Formation energy, minimum optical phonon frequency and elastic constant C11 for a set of crystals that contain gold

The following table gives the calculated formation energy, minimum optical phonon frequency and elastic constant C11 for each of 12 crystals that contain gold. All values were obtained with PET-OMAD-S in UPET 0.3.1.

| crystal | formation energy (eV/atom) | min. optical phonon at Γ (cm⁻¹) | C11 (GPa) |
|---|---|---|---|
| HfInAu (half-Heusler) | −0.428 | 139.63 | 185 |
| LiAu3 (Cu3Au type) | −0.357 | 90.77 | 162 |
| InCuAu2 (P-6m2) | 0.036 | 48.26 | 132 |
| CuAuSn (I4/mmm) | −0.125 | 34.36 | 132 |
| CuAuPdSn2 (P3m1) | −0.235 | 23.55 | 131 |
| Au4NCl (I-4m2) | 0.572 | 36.52 | 107 |
| NaAu4Sb2 (R-3m) | −0.086 | 35.04 | 102 |
| Zn2InAuSe4 (I-42m) | −0.445 | 10.20 | 76 |
| InAu2Sb3 (P3m1) | 0.142 | 19.54 | 75 |
| MgAgAuSn (F-43m) | −0.228 | 63.34 | 66 |
| Au5Sb (R32) | 0.033 | −28.35 | 47 |
| LiAuSe (P4/mmm) | −0.315 | −128.04 | 19 |

On the whole, crystals with a higher elastic constant C11 also have a higher minimum optical phonon frequency. One exception is CuAuPdSn2. Its elastic constant C11 of 131 GPa exceeds the 66 GPa of MgAgAuSn, while its minimum optical phonon frequency, at 23.55 cm⁻¹, is lower than that of MgAgAuSn, at 63.34 cm⁻¹. The minimum optical phonon frequency ranges from −128.04 cm⁻¹ for LiAuSe to 139.63 cm⁻¹ for HfInAu.

In the table above, a negative frequency denotes an imaginary frequency. Its presence indicates that the structure is not stable in this form.